**Maximum shift of a host atom and outward shift of the neighbours of boron vacancies**

For each of 15 boron vacancies, the following table gives the maximum shift of a host atom and outward shift of the neighbours as calculated with SevenNet-l3i5 in SevenNet.

```
crystal    crystal structure                                                    defect  max. shift of a host atom (Å)  mean outward shift of neighbours (Å)
BP                  wurtzite                               B vacancy, cell of 35 atoms                           0.04                                 0.021
CeB6                   Pm-3m                               B vacancy, cell of 27 atoms                           0.04                                -0.013
TiTaB4                P6/mmm                               B vacancy, cell of 23 atoms                           0.04                                 0.020
EuB6                   Pm-3m                               B vacancy, cell of 27 atoms                           0.05                                 0.016
FeCo2NiB4               Amm2  B vacancy (next to 2 B, 4 Co and 3 Ni), cell of 23 atoms                           0.07                                 0.003
B3AsP2                  Pmm2                 B vacancy (site 3 of 4), cell of 23 atoms                           0.07                                -0.011
MoB2                    R-3m                 B vacancy (site 1 of 2), cell of 23 atoms                           0.08                                 0.062
HfB2                  P6/mmm                               B vacancy, cell of 23 atoms                           0.08                                 0.079
B4C                     R-3m         B vacancy (next to 5 B and 1 C), cell of 59 atoms                           0.17                                 0.018
AlB5N6                  P31m                 B vacancy (site 2 of 2), cell of 35 atoms                           0.18                                 0.115
MgTiB2O6                 R-3                               B vacancy, cell of 39 atoms                           0.21                                 0.205
B6PN5                     R3                 B vacancy (site 4 of 4), cell of 47 atoms                           0.28                                 0.253
La4B2N5                 C2/m                               B vacancy, cell of 32 atoms                           0.43                                 0.298
Mg2VBO6                   R3                               B vacancy, cell of 39 atoms                           0.57                                 0.570
NaMgBO3                 C2/c                               B vacancy, cell of 35 atoms                           0.69                                 0.031
```

The 3 crystals that contain magnesium have a mean maximum shift of a host atom of 0.49 Å, compared with 0.13 Å for the rest. There is a general tendency for the outward shift of the neighbours to be larger where the maximum shift of a host atom is larger. Compared with the B vacancy in MgTiB2O6, the B vacancy in NaMgBO3 has a larger maximum shift of a host atom (0.69 Å vs. 0.21 Å) and still a smaller outward shift of the neighbours (0.031 Å vs. 0.205 Å), contrary to the trend.